## Computed density and volume per atom of crystals of space group P3m1

For 10 crystals of space group P3m1, the table gives the density and volume per atom, as calculated with optB86b-vdW in VASP. The column of mean atomic mass is derived from the formula alone.

\begin{tabular}{lrrr}
\hline
crystal & density (g/cm³) & mean atomic mass (u) & volume per atom (Å³) \\
\hline
Ga2In4Sb5As & 5.490 & 107 & 32.327 \\
ZnPbSe2 & 6.007 & 108 & 29.755 \\
Ge7Sn & 5.139 & 78 & 25.328 \\
AlInAsP & 4.202 & 62 & 24.471 \\
Sn2Se3S & 5.793 & 84 & 24.195 \\
SiGe7 & 4.765 & 67 & 23.371 \\
Hf3Se2S4 & 6.604 & 91 & 22.956 \\
TiSnSe2S2 & 4.759 & 65 & 22.601 \\
AlBSbP & 4.026 & 48 & 19.645 \\
Zr2Cu3Ag & 8.074 & 80 & 16.487 \\
\hline
\end{tabular}

The mean atomic mass tends to be higher where the density is higher. Zr2Cu3Ag and Ga2In4Sb5As go against this. Zr2Cu3Ag has the higher density (8.074 g/cm³ against 5.490 g/cm³), yet its mean atomic mass is lower: 80 u against 107 u. Although the atoms of Ga2In4Sb5As are heavier than those of Zr2Cu3Ag, Ga2In4Sb5As is less dense. Its volume per atom is 32.327 Å³, compared with 16.487 Å³ for Zr2Cu3Ag, and this difference more than compensates for the greater mass. Range of the density: from 4.026 g/cm³ for AlBSbP to 8.074 g/cm³ for Zr2Cu3Ag.